Distance to the site's neighbours and gap between filled and empty levels of selenium-doped crystals that contain sulfur

The table below holds the distance to the site's neighbours and gap between filled and empty levels for 15 selenium-doped crystals that contain sulfur. All values are computed with PBE in VASP 6.6.1.

| crystal | crystal structure | defect | mean distance to neighbours (Å) | gap between filled and empty levels (eV) |
|---|---|---|---|---|
| Pb2TeS | R-3m | Se-doped, −1.5% biaxial strain in the (0001) plane, cell of 28 atoms | 3.092 | 0.36 |
| La2Sb2TeS | P4/nmm | Se-doped, cell of 24 atoms | 3.071 | 0.03 |
| PbS | rock salt | Se-doped, cell of 32 atoms | 3.057 | 0.48 |
| BiSb3Te3S3 | – | Se-doped, sheet, cell of 20 atoms | 3.035 | 0.81 |
| ZrSO | P2_13 | Se-doped, cell of 24 atoms | 2.982 | 2.35 |
| CdS | NiAs type | Se-doped, cell of 36 atoms | 2.837 | 0.48 |
| SnS2 | – | Se-doped, sheet, cell of 36 atoms | 2.718 | 1.49 |
| CdHgS2 | R3m | Se-doped, cell of 28 atoms | 2.673 | 0.09 |
| MgCdS2 | R3m | Se-doped, cell of 28 atoms | 2.624 | 1.77 |
| Be2Cd3S5 | R3m | Se-doped, cell of 30 atoms | 2.608 | 1.42 |
| ZnIn2S4 | – | Se-doped, sheet, cell of 28 atoms | 2.403 | 0.00 |
| ZnCo2S4 | spinel | Se-doped, cell of 28 atoms | 2.380 | 0.51 |
| Co3Sn2S2 | R-3m | Se-doped, cell of 28 atoms | 2.290 | 0.00 |
| S | P3_121 | Se-doped, cell of 27 atoms | 2.231 | 2.40 |
| V2SiS2N2 | P-6m2 | Se-doped, −2.4% biaxial strain in the (0001) plane, cell of 28 atoms | 2.127 | 0.00 |

I could not find a clear link between the gap between filled and empty levels and the distance to the site's neighbours in these data. I find the largest distance to the site's neighbours for Se-doped Pb2TeS (3.092 Å) and the smallest distance to the site's neighbours for Se-doped V2SiS2N2 (2.127 Å). For the 3 crystals that contain tellurium, the distance to the site's neighbours averages 3.066 Å, against 2.578 Å for the remaining ones.